# Crystals of space group P-43m that contain germanium: mean nearest-neighbour distance and Young's modulus

For 11 crystals of space group P-43m that contain germanium, the mean nearest-neighbour distance and Young's modulus were calculated with SevenNet-0 using SevenNet 0.13.0, and the results are collected in the table below.

| crystal | mean nearest-neighbour distance (Å) | Young's modulus (GPa) |
|---|---|---|
| Ge3Sn5 | 2.728 | 31.70 |
| TiSi3Ge4 | 2.453 | 33.81 |
| GeC7 | 1.613 | 489.86 |
| TaSi3Ge4 | 2.454 | 38.27 |
| Ge3C5 | 1.756 | 321.05 |
| Si5Ge3 | 2.389 | 93.51 |
| GeSn4C3 | 2.271 | 93.56 |
| Ti4NiPt3Ge4 | 2.508 | 69.35 |
| Ti4Ni3PtGe4 | 2.476 | 87.08 |
| GePb4C3 | 2.417 | 38.49 |
| SiGe7 | 2.453 | 48.16 |

Crystals with a larger mean nearest-neighbour distance tend, on the whole, to have a lower Young's modulus. One departure from the trend involves Ti4NiPt3Ge4 and TiSi3Ge4. The mean nearest-neighbour distance is 2.508 Å for Ti4NiPt3Ge4 and 2.453 Å for TiSi3Ge4, whereas the Young's modulus is 69.35 GPa and 33.81 GPa respectively, so the Young's modulus of Ti4NiPt3Ge4 is higher despite its larger mean nearest-neighbour distance.

A mean Young's modulus of 235.74 GPa is found for the 4 crystals that contain carbon, and one of 57.41 GPa for those that do not. The Young's modulus ranges from 31.70 GPa for Ge3Sn5 up to 489.86 GPa for GeC7.